The table lists the mean nearest-neighbour distance and formation energy of 9 crystals that contain phosphorus, calculated with PBEsol+D3(BJ)-ATM in the unnamed plane-wave code. Unlike the other columns, the mean atomic mass was not calculated but taken from the formula.

| crystal | mean nearest-neighbour distance (Å) | mean atomic mass (u) | formation energy (eV/atom) |
|---|---|---|---|
| Al3AsP2 (P3m1) | 2.36 | 36.3 | −0.466 |
| Al4GaAs4P (R3m) | 2.41 | 50.8 | −0.377 |
| Ga3AsP2 (P3m1) | 2.35 | 57.7 | −0.338 |
| Ga4SbP3 (P-43m) | 2.39 | 61.7 | −0.244 |
| Ga3InSbP3 (R3m) | 2.42 | 67.3 | −0.186 |
| In3AsP2 (P3m1) | 2.54 | 80.2 | −0.145 |
| Ga2In2SbP3 (Cmm2) | 2.44 | 73.0 | −0.141 |
| GaIn3SbP3 (R3m) | 2.47 | 78.6 | −0.107 |
| In4SbP3 (P-43m) | 2.57 | 84.2 | −0.077 |

A higher mean atomic mass generally goes with a higher formation energy, although not in every case. The tendency does not hold for In3AsP2 and Ga2In2SbP3. Although In3AsP2 has a higher mean atomic mass, 80.2 u compared with 73.0 u, its formation energy of −0.145 eV/atom is lower than the −0.141 eV/atom of Ga2In2SbP3. The formation energy increases steadily along the series Al3AsP2 −0.466 eV/atom, Ga3AsP2 −0.338 eV/atom, In3AsP2 −0.145 eV/atom, in which a single element moves down its group. The highest formation energy in the table belongs to In4SbP3, at −0.077 eV/atom, and the lowest formation energy to Al3AsP2, at −0.466 eV/atom. Averaged over the 5 crystals that contain indium, the formation energy is −0.131 eV/atom, against −0.356 eV/atom for the rest.